### Calculated band gaps of crystals that contain selenium

For 11 crystals that contain selenium, the table gives the band gaps as calculated with PW91 in FLEUR MaX-R8.1. All crystal structures were relaxed beforehand with PBEsol. Mean atomic masses are obtained from the formulas alone and are not results of the calculations.

| crystal | structure | mean atomic mass (u) | band gap (eV) |
|---|---|---|---|
| Mg3ZnSe2S2 | P4/mmm | 45.0 | 0.0 |
| Ti2FeSe2S2 | C2/m | 53.4 | 0.0 |
| NiCuSe2S2 | P2/m | 57.4 | 0.0 |
| Zn4Se3S | P-43m | 66.3 | 1.5 |
| Zn3Cd3Se5S | P3m1 | 80.0 | 0.7 |
| Cd2SeS | P-4m2 | 84.0 | 0.8 |
| Zn2TeSe | P-4m2 | 84.3 | 1.0 |
| RuSe2 | Pa-3 | 86.3 | 0.2 |
| Ba2TiNbSe6 | P-3m1 | 88.9 | 0.0 |
| CaY2Te3Se | Pm | 97.1 | 0.4 |
| EuSe | rock salt | 115.5 | 0.0 |

Across the table, the mean atomic mass gives no clear indication of the band gap. Averaged over the 4 crystals that contain zinc, the band gap is 0.8 eV. The remaining crystals average 0.2 eV.

As is usual for PW91, the calculated band gaps are expected to be smaller than measured ones.